# Poisson's ratio, elastic constant C33, Debye temperature and elastic constant C44 computed for crystals of four elements

What follows is a table of Poisson's ratio, elastic constant C33, Debye temperature and elastic constant C44 for 10 crystals of four elements, computed with PET-OMAD-S in UPET.

| crystal | structure | Poisson's ratio | C33 (GPa) | elastic Debye temperature (K) | C44 (GPa) |
|---|---|---|---|---|---|
| Zr3Hf3Al6C10 | P-3m1 | 0.1984 | 351.67 | 664.5 | 167.8 |
| Ti2VCN2 | I4mm | 0.2445 | 530.19 | 857.6 | 139.1 |
| YSc2InN4 | R3m | 0.2460 | 351.04 | 624.3 | 97.6 |
| Ta2WMo2C5 | P3m1 | 0.2503 | 702.44 | 580.9 | 173.8 |
| TaNbV2O10 | P4 | 0.2666 | 118.49 | 439.6 | 37.1 |
| Al5GaPN5 | P3m1 | 0.2776 | 295.52 | 708.1 | 82.6 |
| Ta2V2CN3 | P-6m2 | 0.2818 | 474.59 | 592.5 | 207.9 |
| GaInAsP | P-4m2 | 0.2825 | 94.42 | 293.1 | 42.0 |
| Mg2Zn3SeS4 | R3m | 0.3350 | 112.89 | 313.2 | 18.7 |
| Zn2Hg2Te3Se | R3m | 0.3417 | 82.77 | 165.5 | 14.2 |

The elastic constant C33 is highest for Ta2WMo2C5 (702.44 GPa) and lowest for Zn2Hg2Te3Se (82.77 GPa). The elastic constant C33 and the elastic constant C44 mostly move together in this table, with a higher elastic constant C33 usually meaning a higher elastic constant C44. Compare Ti2VCN2 with Zr3Hf3Al6C10: the elastic constant C33 is 530.19 GPa for Ti2VCN2 and 351.67 GPa for Zr3Hf3Al6C10, so Ti2VCN2 has the higher elastic constant C33. Even so, its elastic constant C44 of 139.1 GPa is lower than the 167.8 GPa of Zr3Hf3Al6C10. Among the 4 crystals that contain carbon, the elastic constant C33 averages 514.72 GPa, while the other crystals average 175.85 GPa.